GPAW 26.7.0 was used with PBE to calculate maximum atomic spin moment and formation energy. The calculations cover 12 crystals that contain iron. The table below gives the results. The mean atomic mass is not a calculated result. It follows directly from the chemical formula.

| crystal | structure | max. spin moment of an atom (μB) | formation energy (eV/atom) | mean atomic mass (u) |
|---|---|---|---|---|
| FePtAs | P-62m | 2.62 | 0.0327 | 108.62 |
| Zn5FeTe6 | P3m1 | 3.07 | -0.3267 | 95.70 |
| FeIrBi2O6 | P4mm | 3.62 | -0.8542 | 76.20 |
| Fe4Co2NiPt | C2/m | 2.66 | -0.0432 | 74.38 |
| Fe3Pd | C2/m | 2.34 | 0.1685 | 68.49 |
| Fe5NiGeSn | Amm2 | 2.33 | -0.0196 | 66.16 |
| FeCo3Ni3Pd | P4mm | 2.71 | 0.0058 | 64.39 |
| Fe8Co7Pd | P4/mmm | 2.89 | -0.0542 | 60.36 |
| BaSr2CdFe2O6 | Cm | 2.89 | -1.8185 | 52.72 |
| FeCuSn2O6 | R3 | 3.86 | -1.2131 | 45.28 |
| Fe3NiO4 | Pm-3m | 3.62 | -0.7425 | 36.28 |
| MnGa2FeF10 | C2/m | 4.48 | -2.3420 | 31.44 |

- The data show an inverse tendency. A larger maximum atomic spin moment generally comes with a lower formation energy.
- Fe3NiO4 and BaSr2CdFe2O6 are an example of an exception. Although the maximum atomic spin moment of Fe3NiO4 is larger, at 3.62 μB against 2.89 μB, its formation energy is higher, at -0.7425 eV/atom against -1.8185 eV/atom.
- The largest maximum atomic spin moment in the table is that of MnGa2FeF10, 4.48 μB. The smallest is that of Fe5NiGeSn, 2.33 μB.